### Table of shear modulus and maximum zone-centre phonon frequency without LO shift for crystals of space group Amm2 that contain phosphorus

The table below lists the shear modulus and maximum zone-centre phonon frequency without LO shift of 9 crystals of space group Amm2 that contain phosphorus, as calculated with PET-OMAD-S in UPET. Unlike the other columns, the mean atomic mass is obtained directly from the composition.

| crystal | shear modulus (GPa) | max. phonon at Γ, no LO shift (cm⁻¹) | mean atomic mass (u) |
|---|---|---|---|
| Ta2Nb3P5 | 105 | 378 | 79.55 |
| ZrHf3P3C | 88 | 504 | 91.45 |
| MoPN3 | 62 | 1035 | 33.79 |
| Al4AsP3 | 40 | 423 | 34.47 |
| Al4As3P | 37 | 396 | 45.46 |
| Al4BiP3 | 32 | 429 | 51.23 |
| Ga2In2SbP3 | 30 | 323 | 72.97 |
| AlIn3Sb2P2 | 24 | 357 | 84.61 |
| K5PS4Cl2 | 8 | 534 | 35.47 |

The lowest shear modulus was calculated for K5PS4Cl2, 8 GPa, whereas Ta2Nb3P5 reaches the highest shear modulus in the set, 105 GPa. No clear relation between shear modulus and maximum zone-centre phonon frequency without LO shift is apparent in this table.